**Crystals that contain arsenic: calculated minimum direct gaps**

We calculate the minimum direct gaps of 8 crystals that contain arsenic with LDA, using FLEUR MaX-R8.1, and collect the results in the table below. The crystal structures were relaxed with r2SCAN before these calculations. The column with the mean atomic mass follows from the formula and does not depend on the calculations.

```
crystal     structure  mean atomic mass (u)  minimum direct gap (eV)
Al2GaAsP2       I-4m2                    43                      1.6
Al2AsP          P-4m2                    40                      1.4
B2SbAs          P-4m2                    55                      0.9
B4SbAsP2         Pmm2                    38                      0.8
Mg3As2          Pn-3m                    45                      0.6
Ga4As3P          Amm2                    67                      0.5
AlInAs2         P-4m2                    73                      0.5
AlGa2SbAs2       Imm2                    73                      0.2
```

In general, a larger minimum direct gap goes with a lower mean atomic mass in this table. Al2GaAsP2 and B4SbAsP2 go against the tendency. The minimum direct gap of Al2GaAsP2 is larger (1.6 eV, compared with 0.8 eV), and still its mean atomic mass is higher: 43 u compared with 38 u. If you average the minimum direct gap over the 4 crystals that contain phosphorus, you get 1.1 eV. For the remaining crystals you get 0.6 eV.

Keep in mind that the calculations say nothing about whether each crystal can actually be made, and some exist only on paper.